# Calculated density of states near the Fermi level, distance to the site's neighbours and change in volume per atom of point defects in crystals that contain niobium

For each of 10 point defects in crystals that contain niobium, we calculated the density of states near the Fermi level, distance to the site's neighbours and change in volume per atom with HSE06, using the unnamed code, and the results are collected in the table below.

```
crystal,crystal structure,defect,DOS within 0.4 eV of the Fermi level (states/eV per atom),mean distance to neighbours (Å),change in volume (%)
NbC,rock salt,"S-doped, cell of 54 atoms",0.30,2.44,1.7
Nb3Si,Pm-3n,"Sn-doped, cell of 32 atoms",0.85,2.94,1.7
NbAu2,P6/mmm,"Ti-doped, cell of 27 atoms",0.27,2.98,-0.2
NbCr2,cubic Laves,"Zr-doped, cell of 24 atoms",0.60,2.90,1.0
CaNbPd6,P4/mmm,"Mg-doped, cell of 32 atoms",0.22,2.84,-1.4
Nb2Si3C5,P3m1,8.33% Sb,0.25,2.08,1.9
Nb,bcc,12.5% Ba,0.96,2.91,6.6
NbAl3,I4/mmm,"As-doped, cell of 36 atoms",0.17,2.82,0.0
Nb4O5,P4_2/nmc,"W-doped, cell of 36 atoms",0.15,2.11,-0.4
NbS,WC type,3.7% Se,0.50,2.57,0.6
```

As a rule, though not without exceptions, the crystals whose change in volume per atom is larger also have a higher density of states near the Fermi level. Not every pair follows this pattern. Compare Nb2Si3C5 with 8.33% Sb and Zr-doped NbCr2: Nb2Si3C5 with 8.33% Sb has the larger change in volume per atom, 1.9 % to 1.0 %, and still its density of states near the Fermi level, 0.25 states/eV per atom, is lower than the 0.60 states/eV per atom of Zr-doped NbCr2. The density of states near the Fermi level ranges from 0.15 states/eV per atom for W-doped Nb4O5 up to 0.96 states/eV per atom for Nb with 12.5% Ba.